**Formation energy, mean nearest-neighbour distance and density for a set of crystals of space group I4/mmm**

The table below lists the formation energy, mean nearest-neighbour distance and density of 13 crystals of space group I4/mmm. All values were calculated with LDA in GPAW. LDA usually gives volumes slightly smaller than measured, and so densities slightly too high.

| crystal | formation energy (eV/atom) | mean nearest-neighbour distance (Å) | density (g/cm³) |
|---|---|---|---|
| Zr2HfN3 | -2.1895 | 2.23 | 9.814 |
| Zr2HfC3 | -0.9766 | 2.30 | 8.943 |
| LaRu2Si2 | -0.8702 | 2.53 | 7.736 |
| Sr2Bi | -0.8433 | 3.36 | 5.856 |
| BaPd2P2 | -0.8158 | 2.58 | 7.589 |
| Al2Ru | -0.6557 | 2.57 | 6.402 |
| Li2PtH4 | -0.5242 | 1.79 | 5.731 |
| Sr2Hg | -0.4500 | 3.32 | 5.900 |
| SrAg2Sn2 | -0.4135 | 2.88 | 7.525 |
| Li2NiH4 | -0.3648 | 1.67 | 2.361 |
| Hf2Hg | -0.2193 | 3.00 | 15.105 |
| NiCuSn | -0.1557 | 2.49 | 9.585 |
| WAs2 | 0.1784 | 2.63 | 10.694 |

The density does not appear to depend in any clear way on the mean nearest-neighbour distance for these crystals.